### Exercise: change in volume per atom, maximum atomic spin moment and gap between filled and empty levels of point defects in crystals that contain tin

The change in volume per atom, maximum atomic spin moment and gap between filled and empty levels of 7 point defects in crystals that contain tin are given below. These values come from calculations with r2SCAN+D3(BJ)-ATM in the unnamed code.

| crystal | crystal structure | defect | change in volume (%) | max. spin moment of an atom (μB) | gap between filled and empty levels (eV) |
|---|---|---|---|---|---|
| Cu2ZnSnSe4 | I-4 | W-doped, cell of 40 atoms | −0.965 | 1.242 | 0.2 |
| SnO2 | rutile | 6.25% P | 6.056 | 0.522 | 0.8 |
| GeSnO4 | Cmmm | V-doped, cell of 24 atoms | 0.613 | 0.799 | 1.2 |
| CdSnO3 | Pnma | Ga-doped, cell of 40 atoms | −1.205 | 0.126 | 0.0 |
| Ba2ZrSnO6 | Fm-3m | Al-doped, cell of 40 atoms | −1.729 | 0.114 | 0.0 |
| Ca2SnO4 | Pbam | Cd-doped, cell of 28 atoms | 0.972 | 0.292 | 0.1 |
| Ge2SnO6 | C2 | Bi-doped, cell of 36 atoms | 1.271 | 0.199 | 0.7 |

There is a general trend between the gap between filled and empty levels and the change in volume per atom. It is not strict, but a larger gap between filled and empty levels mostly means a larger change in volume per atom. An example against the trend is V-doped GeSnO4 compared with Bi-doped Ge2SnO6. With 1.2 eV against 0.7 eV, V-doped GeSnO4 has the larger gap between filled and empty levels. Its change in volume per atom, however, is smaller: 0.613 % against 1.271 %.